Transverse speed of sound, lattice parameter a and effective hole mass across a set of crystals of space group P3m1 that contain selenium

Calculated values of transverse speed of sound, lattice parameter a and effective hole mass for 16 crystals of space group P3m1 that contain selenium are collected in the table. The calculations used r2SCAN in the unnamed code.

| crystal | transverse speed of sound (km/s) | a (Å) | hole mass (mₑ) |
|---|---|---|---|
| Mg3Te2Se | 2.02 | 4.45 | 0.5 |
| MgCdHgSe3 | 1.65 | 4.31 | 0.2 |
| Zn3CdTe3Se | 1.95 | 4.31 | 0.3 |
| Mg6TeSe5 | 2.21 | 4.28 | 0.5 |
| Cd5HgSe3S3 | 1.68 | 4.25 | 0.2 |
| MgCd5Se3S3 | 1.86 | 4.22 | 0.4 |
| ZnCdHgSe3 | 1.66 | 4.22 | 0.1 |
| Zn3Te2Se | 2.18 | 4.22 | 0.2 |
| MgCd3Se2S2 | 1.90 | 4.21 | 0.4 |
| ZnCd5Se3S3 | 1.85 | 4.18 | 0.4 |
| MgZnSe2 | 2.26 | 4.10 | 0.4 |
| BeCdHgSe3 | 1.67 | 4.09 | 0.2 |
| Zn4TeSe3 | 2.28 | 4.08 | 0.3 |
| Zn2Hg2SeS3 | 1.85 | 4.01 | 0.2 |
| ZnBeTeSe | 2.62 | 3.99 | 0.4 |
| Mg2Zn2SeS3 | 2.76 | 3.95 | 0.5 |

Mg2Zn2SeS3 shows the highest transverse speed of sound here (2.76 km/s), MgCdHgSe3 the lowest (1.65 km/s). The effective hole mass and the transverse speed of sound tend to rise together: a crystal whose effective hole mass is larger usually has a higher transverse speed of sound. Compare ZnCd5Se3S3 with Zn3Te2Se: ZnCd5Se3S3 has the larger effective hole mass, 0.4 mₑ against 0.2 mₑ, and still its transverse speed of sound (1.85 km/s) is lower than that of Zn3Te2Se (2.18 km/s). For the 8 crystals that contain cadmium, the mean transverse speed of sound comes to 1.78 km/s. The other crystals give a mean of 2.27 km/s.